# Table of calculated formation energy, volume per atom and density for crystals that contain germanium

Listed below are 8 crystals that contain germanium together with their formation energy, volume per atom and density. Each value is the result of a PBE calculation performed in SIESTA.

```
crystal      structure  formation energy (eV/atom)  volume per atom (Å³)  density (g/cm³)
VMoSi2Ge2         F222                     -0.2153                  14.4             6.70
Co2Pd4SiGe2         Pm                     -0.3444                  14.4             9.17
CoNiSiGe        Pmc2_1                     -0.3463                  12.8             7.10
NiPdSiGe        Pmc2_1                     -0.3866                  14.6             7.57
Y3Ge2F           P-4m2                     -1.3316                  24.1             4.95
Ga2Ge2O7         Fd-3m                     -1.5399                  10.2             5.87
Sr4GeBr4         P-43m                     -1.6039                  41.2             3.32
BaGeO3          P6_3mc                     -2.1667                  14.9             5.74
```

The highest density in the table belongs to Co2Pd4SiGe2 (9.17 g/cm³), the lowest to Sr4GeBr4 (3.32 g/cm³). In general, the formation energy is higher where the density is higher, with some exceptions.

One departure from the trend concerns NiPdSiGe and VMoSi2Ge2. With a density of 7.57 g/cm³, NiPdSiGe lies above VMoSi2Ge2 at 6.70 g/cm³, but its formation energy, -0.3866 eV/atom, is lower than that of VMoSi2Ge2, -0.2153 eV/atom. Among the crystals in the table, 4 contain silicon. Their mean density is 7.63 g/cm³, while that of the rest is 4.97 g/cm³.